## Density, Young's modulus and longitudinal speed of sound of crystals that contain nitrogen

The table lists the density, Young's modulus and longitudinal speed of sound of 11 crystals that contain nitrogen. All values were calculated with PET-MAD-S 1.6 in UPET 0.3.1. Calculations of this kind do not show whether all of these crystals can be made. Some of them exist only on paper.

| crystal | structure | density (g/cm³) | Young's modulus (GPa) | longitudinal speed of sound (km/s) |
|---|---|---|---|---|
| YSc4AlN6 | C2/m | 4.60 | 344 | 9.1 |
| Al2Ga2InN5 | Imm2 | 5.35 | 259 | 7.7 |
| Zr5CN4 | R-3m | 7.05 | 349 | 7.6 |
| YGaN2 | P4/mmm | 6.17 | 293 | 7.4 |
| WMo5N6 | C2/m | 10.36 | 416 | 7.1 |
| Hf3Ti2NbN6 | Amm2 | 10.22 | 326 | 6.3 |
| Ca2NF | P-3m1 | 3.02 | 78 | 6.1 |
| GaIn3N4 | P-43m | 6.76 | 170 | 5.9 |
| SrTaNO2 | Pmc2_1 | 7.87 | 216 | 5.8 |
| Ga3AsPN | P3m1 | 5.07 | 125 | 5.6 |
| GaIn3Sb3N | Amm2 | 5.93 | 59 | 3.8 |

When the crystals are compared, a higher longitudinal speed of sound is usually matched by a higher Young's modulus. Al2Ga2InN5 is an exception. Its longitudinal speed of sound is higher than that of WMo5N6 (7.7 km/s against 7.1 km/s). Yet its Young's modulus, 259 GPa, is lower than that of WMo5N6, 416 GPa. The Young's modulus ranges from 59 GPa for GaIn3Sb3N to 416 GPa for WMo5N6.